Calculations with PBEsol in the unnamed code have now been completed for 8 point defects in crystals that contain niobium, and the table presents the resulting change in volume per atom, density of states near the Fermi level and distance to the site's neighbours.

| crystal | crystal structure | defect | change in volume (%) | DOS within 0.4 eV of the Fermi level (states/eV per atom) | mean distance to neighbours (Å) |
|---|---|---|---|---|---|
| Nb3Ir | Pm-3n | 25% Pt | 0.38 | 0.822 | 2.8773 |
| NbSi2 | P6_422 | 11.1% Cr | -1.93 | 0.346 | 2.6234 |
| NbB2 | P6/mmm | Mo-doped, cell of 24 atoms | -0.71 | 0.322 | 2.4171 |
| Nb2InC | P6_3/mmc | Ti-doped, cell of 32 atoms | -0.35 | 0.431 | 2.1248 |
| NbO | Pm-3m | 8.33% W | -0.59 | 0.436 | 2.0639 |
| TaNbC2 | R-3m | B-doped, cell of 28 atoms | 0.57 | 0.331 | 2.2456 |
| Ba3ZrNb2O9 | P-3m1 | 25% Bi | 4.95 | 0.143 | 2.3163 |
| NbAl3 | I4/mmm | 3.7% In | 1.06 | 0.182 | 2.8686 |

A comparison of distance to the site's neighbours and change in volume per atom across the table reveals no clear trend. At the upper end of the range, Nb3Ir with 25% Pt reaches a distance to the site's neighbours of 2.8773 Å. At the lower end stands NbO with 8.33% W, with 2.0639 Å.